The table lists the effective electron mass and band gap of 6 crystals that contain silicon, calculated with MGGAC in VASP. The geometries were not optimised in these runs but taken from relaxations performed with HSE06. These results do not indicate whether each crystal can actually be prepared. Some of the crystals exist only in calculations.

```
crystal       structure  electron mass (mₑ)  band gap (eV)
LaYSi2O7           C2/m               0.646           5.60
LaYSi2O7           C2/c               0.616           5.53
Si5SnN8              Pm               0.551           4.04
Zn4SiGeO8           I-4               0.322           3.15
Cd4SiGeO8          P2/m               0.222           1.71
CdAg2SiSe2S2         C2               0.215           1.61
```

Ordering the entries by effective electron mass reproduces their order by band gap exactly. Of all entries, the band gap is largest for LaYSi2O7 (C2/m), at 5.60 eV, and smallest for CdAg2SiSe2S2, at 1.61 eV.